## Formation energy, bulk modulus, shear modulus and longitudinal speed of sound for a set of crystals of space group Cm

Here we consider 11 crystals of space group Cm and report their formation energy, bulk modulus, shear modulus and longitudinal speed of sound, which were calculated at the LDA level with the unnamed plane-wave code. These results do not establish that each crystal can actually be made. Some of the structures considered exist only on paper.

```
crystal	formation energy (eV/atom)	bulk modulus (GPa)	shear modulus (GPa)	longitudinal speed of sound (km/s)
Li3PSe3S	-0.830	34	10.1	3.8
Mg2HgSeS2	-1.015	59	16.8	4.2
Zn2HgSeS2	-0.615	75	27.4	4.3
HfTi2Pb3O9	-2.684	127	43.9	4.5
Li3PSeS3	-0.968	37	12.2	4.6
Si7Ge3	0.006	90	60.6	7.1
Si7Ge3SnC5	0.380	132	79.6	7.4
ScAlGa2O6	-2.893	174	74.6	7.5
B4P3N	-0.356	199	168.9	11.6
B2PN	-0.467	239	207.3	12.5
B4PN3	-0.785	297	266.7	13.9
```

The highest longitudinal speed of sound in the table belongs to B4PN3 (13.9 km/s), and the lowest to Li3PSe3S (3.8 km/s). A higher shear modulus generally goes along with a higher longitudinal speed of sound in this set. Among the departures from this tendency is Zn2HgSeS2. Its shear modulus of 27.4 GPa exceeds the 12.2 GPa of Li3PSeS3, whereas its longitudinal speed of sound (4.3 km/s) is lower than the 4.6 km/s found for Li3PSeS3. For the 3 entries that contain boron, the mean longitudinal speed of sound comes to 12.7 km/s. The other entries average 5.4 km/s.